### Crystals of three elements, calculated density and minimum optical phonon frequency

Listed here are 9 crystals of three elements and their density and minimum optical phonon frequency, each value calculated by the unnamed code with LDA+U.

| crystal | density (g/cm³) | min. optical phonon at Γ (cm⁻¹) |
|---|---|---|
| YAuO2 (P6_3/mmc) | 8.404 | 26 |
| ZnSnO3 (R32) | 6.975 | 109 |
| ZrGeO4 (P-4m2) | 6.162 | −98 |
| YAgO2 (P6_3/mmc) | 6.066 | 30 |
| SnSiO4 (Cmmm) | 6.027 | 136 |
| SiGeO4 (Cmmm) | 5.434 | 181 |
| YCuO2 (P6_3/mmc) | 5.195 | 35 |
| ZrSiO4 (Cmmm) | 5.050 | 129 |
| TiSiO4 (Cmmm) | 4.349 | 160 |

A higher density generally goes with a lower minimum optical phonon frequency here, though not in every case. Compare ZnSnO3 and YAgO2. ZnSnO3 has a higher density (6.975 g/cm³ vs 6.066 g/cm³), but its minimum optical phonon frequency is higher: 109 cm⁻¹ vs 30 cm⁻¹.

With density at 6.162 g/cm³ for ZrGeO4 and 6.066 g/cm³ for YAgO2, minimum optical phonon frequency still separates them: −98 cm⁻¹ and 30 cm⁻¹. Crystals that contain silicon (4 of them) average 5.215 g/cm³ in density. The others average 6.560 g/cm³. Phonon frequencies below zero denote imaginary modes and show that this form of the structure is unstable.